### Table of maximum shift of a host atom and defect formation energy for indium vacancies

For 8 indium vacancies, the table gives the maximum shift of a host atom and defect formation energy calculated with SevenNet-0 in SevenNet 0.13.0.

```json
[
  {"crystal": "In", "crystal structure": "fcc", "defect": "In vacancy, cell of 26 atoms", "max. shift of a host atom (Å)": 0.040, "defect formation energy (eV)": 0.13},
  {"crystal": "GaInSb2", "crystal structure": "R3m", "defect": "In vacancy, cell of 27 atoms", "max. shift of a host atom (Å)": 0.407, "defect formation energy (eV)": 1.19},
  {"crystal": "YSc2InN4", "crystal structure": "P2/m", "defect": "In vacancy, cell of 31 atoms", "max. shift of a host atom (Å)": 0.142, "defect formation energy (eV)": 2.38},
  {"crystal": "In3AsP2", "crystal structure": "I-4m2", "defect": "In vacancy (next to 4 P), cell of 29 atoms", "max. shift of a host atom (Å)": 0.291, "defect formation energy (eV)": 2.55},
  {"crystal": "Al3InN4", "crystal structure": "Pm-3m", "defect": "In vacancy, cell of 31 atoms", "max. shift of a host atom (Å)": 0.123, "defect formation energy (eV)": 2.62},
  {"crystal": "InCuO2", "crystal structure": "P6_3/mmc", "defect": "In vacancy, cell of 31 atoms", "max. shift of a host atom (Å)": 0.313, "defect formation energy (eV)": 5.67},
  {"crystal": "ScIn3O6", "crystal structure": "R3", "defect": "In vacancy (site 3 of 3), cell of 29 atoms", "max. shift of a host atom (Å)": 0.273, "defect formation energy (eV)": 7.78},
  {"crystal": "GaInO3", "crystal structure": "P6_3/mmc", "defect": "In vacancy, cell of 29 atoms", "max. shift of a host atom (Å)": 0.257, "defect formation energy (eV)": 7.88}
]
```

Of all entries, the In vacancy in GaInSb2 has the largest maximum shift of a host atom, at 0.407 Å, and the In vacancy in In the smallest, at 0.040 Å. Defect formation energy shows no clear dependence on maximum shift of a host atom here.

Neutral defects are assumed throughout, and the energies are for exchange of atoms with the pure elements.